### Results for point defects in crystals that contain vanadium: calculated distance to the site's neighbours and change in volume per atom

Listed below are the distance to the site's neighbours and change in volume per atom of 10 point defects in crystals that contain vanadium, as obtained from calculations at the GFN1-xTB level with tblite.

```
crystal   crystal structure                      defect  mean distance to neighbours (Å)  change in volume (%)
V2CN                 P4/mmm   P-doped, cell of 32 atoms                             2.22                 3.385
Ti4VCrC4               C2/m   S-doped, cell of 30 atoms                             2.25                 2.788
Ti3VC2N2                R3m                     12.5% S                             2.24                 2.330
VN                NiAs type                     12.5% O                             2.03                 1.351
TiVCN                   R3m                       25% O                             2.07                 0.512
VC                rock salt   B-doped, cell of 32 atoms                             2.10                 0.251
V2N                   P-31m   O-doped, cell of 27 atoms                             2.03                 0.135
V3CN2                 P-3m1   O-doped, cell of 24 atoms                             2.07                 0.052
TiVC2                P4/mmm  Sc-doped, cell of 32 atoms                             2.14                -0.722
VWMo2S8                Pmm2                    6.25% As                             2.59                -2.838
```

Taken across the table, change in volume per atom and distance to the site's neighbours vary without any evident pattern between them. The mean distance to the site's neighbours is 2.11 Å for the 6 entries that contain nitrogen and 2.27 Å for all other entries.